Density of states near the Fermi level and density computed for crystals of space group P6/mmm

The table below lists the density of states near the Fermi level and density of 14 crystals of space group P6/mmm, calculated with HSE06 in the unnamed plane-wave code.

```
crystal,DOS within 0.2 eV of the Fermi level (states/eV per atom),density (g/cm³)
FeSb,0.4,7.45
NiGe,0.5,7.89
Ti,0.4,4.70
TaCu2,0.2,12.43
SrGa2Au3,0.4,10.89
Al3Mo4,0.5,7.52
Ta4Al3,0.6,11.54
InFe,0.3,7.28
FeSn,0.3,7.50
SrGa2Pt3,0.2,12.21
Ti4Al3,0.4,4.02
Cu2W,0.5,13.22
SrGa2Ag3,0.4,7.13
Nb4Al3,0.6,6.48
```

No clear trend connects the density with the density of states near the Fermi level for these crystals. The density is highest for Cu2W and lowest for Ti4Al3, at 13.22 g/cm³ and 4.02 g/cm³ respectively.